**Table of minimum optical phonon frequency, band gap, volume per atom and density for crystals that contain lead**

The table below collects the minimum optical phonon frequency, band gap, volume per atom and density for 18 crystals that contain lead. Every value comes from a PBEsol calculation carried out in the unnamed code.

| crystal | structure | min. optical phonon at Γ (cm⁻¹) | band gap (eV) | volume per atom (Å³) | density (g/cm³) |
|---|---|---|---|---|---|
| MgPb2Te2Se | I4/mmm | -124.4 | 0.476 | 30.02 | 7.125 |
| ZnPdRuPb | P4mm | 86.8 | 0.000 | 16.04 | 12.422 |
| ZnPb2H6 | I4/mmm | -102.2 | 0.000 | 11.19 | 8.011 |
| ZrTiGePbO6 | Pmm2 | -110.9 | 1.653 | 13.40 | 6.382 |
| RbPbI2Br | P4/mmm | -32.6 | 1.181 | 45.82 | 4.540 |
| Ba3ZrPb2O9 | P-3m1 | -86.8 | 1.067 | 15.25 | 7.704 |
| PbTiO3 | P2_1/m | 43.9 | 2.974 | 15.18 | 6.628 |
| Zr2TiPb3O9 | Amm2 | -132.7 | 2.634 | 13.73 | 8.030 |
| SiSnPb2O8 | Immm | 46.8 | 0.000 | 11.98 | 7.957 |
| Sc2Pb3O5F2 | I4/mmm | -106.3 | 2.363 | 14.79 | 7.762 |
| Pb3SeS2 | I4/mmm | 29.4 | 0.152 | 26.62 | 7.949 |
| ZnPbS2 | R-3m | 22.7 | 0.000 | 20.34 | 6.873 |
| Cd2SnPbS4 | Cmmm | 45.0 | 0.000 | 22.10 | 6.376 |
| Pb4TeSe2S | P3m1 | 21.6 | 0.905 | 36.08 | 6.596 |
| SnPbO3 | cubic perovskite | -114.4 | 1.406 | 13.51 | 9.194 |
| HgPb2SeS2 | P-3m1 | 46.5 | 0.151 | 24.58 | 8.536 |
| CaHf2PbO6 | P4/mmm | -198.9 | 3.236 | 13.74 | 8.460 |
| SnPbC2 | P3m1 | 53.3 | 0.000 | 17.05 | 8.520 |

Among the crystals listed, the highest minimum optical phonon frequency belongs to ZnPdRuPb (86.8 cm⁻¹) and the lowest minimum optical phonon frequency to CaHf2PbO6 (-198.9 cm⁻¹). In general, the band gap runs against the minimum optical phonon frequency: where the minimum optical phonon frequency is higher, the band gap is usually smaller.

Set against MgPb2Te2Se, PbTiO3 breaks the pattern: with 43.9 cm⁻¹ its minimum optical phonon frequency is higher than the -124.4 cm⁻¹ of MgPb2Te2Se, but with 2.974 eV its band gap is larger than the 0.476 eV of MgPb2Te2Se. Averaged over the 5 crystals that contain sulfur, the minimum optical phonon frequency is 33.0 cm⁻¹. For the remaining crystals the mean is -59.9 cm⁻¹.

Wherever a phonon table contains a negative frequency, that value denotes an imaginary mode, and the structure in question is therefore not stable as given.